### Calculated formation energy, mean nearest-neighbour distance and minimum direct gap of crystals that contain calcium

The following table holds calculated values of the formation energy, mean nearest-neighbour distance and minimum direct gap for 13 crystals that contain calcium. The calculations were done with r2SCAN in VASP.

| crystal | structure | formation energy (eV/atom) | mean nearest-neighbour distance (Å) | minimum direct gap (eV) |
|---|---|---|---|---|
| Ca2ZnAs2 | I4/mmm | -1.001 | 2.547 | 1.21 |
| CaCu2S2 | I4/mmm | -1.003 | 2.518 | 1.41 |
| Ca2AuP | Heusler | -1.032 | 3.089 | 0.75 |
| BaCaAsI | Pmm2 | -1.408 | 2.988 | 1.29 |
| Cs4CaPb3Br12 | Im-3m | -1.783 | 3.166 | 2.84 |
| CaGe2PbO6 | Fm-3m | -1.982 | 2.055 | 1.03 |
| CaBiO3 | P2_1/c | -2.029 | 2.185 | 1.55 |
| KCa4AsO3 | P-6m2 | -2.122 | 2.376 | 1.93 |
| CaBr2 | fluorite | -2.348 | 3.090 | 4.36 |
| Ca2SnO4 | Pbam | -2.760 | 2.159 | 3.47 |
| CaHf2PbO6 | I-42m | -3.269 | 2.165 | 3.92 |
| Ca2ZrO4 | I4/mmm | -3.367 | 2.095 | 3.96 |
| SrCaZr2O6 | Fm-3m | -3.524 | 2.238 | 3.87 |

The minimum direct gap and the formation energy broadly run in opposite directions: the crystals with a larger minimum direct gap mostly have a lower formation energy. An exception is seen with CaCu2S2 and CaGe2PbO6: CaCu2S2 has the larger minimum direct gap (1.41 eV against 1.03 eV), yet its formation energy (-1.003 eV/atom) is higher than that of CaGe2PbO6 (-1.982 eV/atom). The mean formation energy is -2.722 eV/atom among the 7 crystals that contain oxygen and -1.429 eV/atom among the others. The formation energy is highest for Ca2ZnAs2 (-1.001 eV/atom) and lowest for SrCaZr2O6 (-3.524 eV/atom).